## Calculated band gap and density of crystals of space group R3m

The table below gives the band gap and density of 15 crystals of space group R3m, as calculated with r2SCAN in the unnamed plane-wave code.

\begin{tabular}{lrr}
\hline
crystal & band gap (eV) & density (g/cm³) \\
\hline
Ga2In2As3N & 0.0 & 5.69 \\
In5AsP3N & 0.0 & 5.20 \\
CoNi3Pd4 & 0.0 & 10.47 \\
TiRe3Te4S4 & 0.0 & 7.67 \\
Nb3Co7Mo3 & 0.0 & 9.70 \\
B5As2PN2 & 0.0 & 4.30 \\
ZnAu2Sn2Pb & 0.0 & 10.31 \\
TiTaC & 0.0 & 9.86 \\
SiSn2Pb5 & 0.0 & 7.25 \\
AlGa2InSb4 & 0.2 & 5.22 \\
GaBAs2 & 0.6 & 5.28 \\
CaPCN & 1.8 & 2.02 \\
MgSiN2 & 2.1 & 3.09 \\
ZnAlPS & 2.6 & 3.22 \\
ScAl2B2N5 & 2.8 & 3.38 \\
\hline
\end{tabular}

The band gap and the density broadly run in opposite directions: the crystals with a larger band gap mostly have a lower density. Against this tendency, GaBAs2 has a larger band gap than B5As2PN2 (0.6 eV against 0.0 eV) and still a higher density (5.28 g/cm³ against 4.30 g/cm³). Likewise, ScAl2B2N5 does not follow the tendency when set beside CaPCN. At 2.8 eV, its band gap is larger than the 1.8 eV of CaPCN, while its density (3.38 g/cm³) is higher than that of CaPCN (2.02 g/cm³). The highest density in the table is found for CoNi3Pd4 (10.47 g/cm³), and the lowest for CaPCN (2.02 g/cm³). A mean density of 3.95 g/cm³ is found for the 6 crystals that contain nitrogen, compared with 7.66 g/cm³ for the rest.